**Crystals with the zinc-blende structure compared by lattice parameter a, transverse speed of sound and longitudinal speed of sound**

VASP calculations at the r2SCAN level gave the lattice parameter a, transverse speed of sound and longitudinal speed of sound of 15 crystals with the zinc-blende structure shown in the table. Unlike the other columns, the mean atomic mass is not calculated but taken from the formula.

```
crystal  a (Å)  transverse speed of sound (km/s)  mean atomic mass (u)  longitudinal speed of sound (km/s)
YSb      6.940                              1.09                105.33                               3.347
TiAs     5.738                              1.27                 61.39                               4.554
HgSe     6.193                              1.32                139.78                               2.955
HgS      5.939                              1.40                116.33                               3.241
CuBr     5.658                              1.49                 71.72                               3.520
TlAs     6.266                              1.69                139.65                               3.149
InSb     6.557                              2.01                118.29                               3.636
GeSn     6.130                              2.56                 95.67                               4.333
InN      5.004                              2.83                 64.41                               5.561
ZnS      5.389                              2.88                 48.72                               5.468
MgS      5.653                              3.22                 28.18                               6.583
TiC      4.723                              3.48                 29.94                               7.818
BeSe     5.167                              3.65                 43.99                               6.056
BSb      5.257                              3.87                 66.28                               6.106
SiC      4.355                              7.96                 20.05                              12.449
```

For most crystals in the table, a higher longitudinal speed of sound corresponds to a higher transverse speed of sound. The trend is broken by TiAs and TlAs. With 4.554 km/s, TiAs has a higher longitudinal speed of sound than TlAs with 3.149 km/s, but the transverse speed of sound of TiAs (1.27 km/s) is lower than that of TlAs (1.69 km/s). YSb and HgSe also deviate from the trend: YSb has the higher longitudinal speed of sound (3.347 km/s against 2.955 km/s), but its transverse speed of sound is lower (1.09 km/s against 1.32 km/s). The transverse speed of sound is highest for SiC (7.96 km/s) and lowest for YSb (1.09 km/s).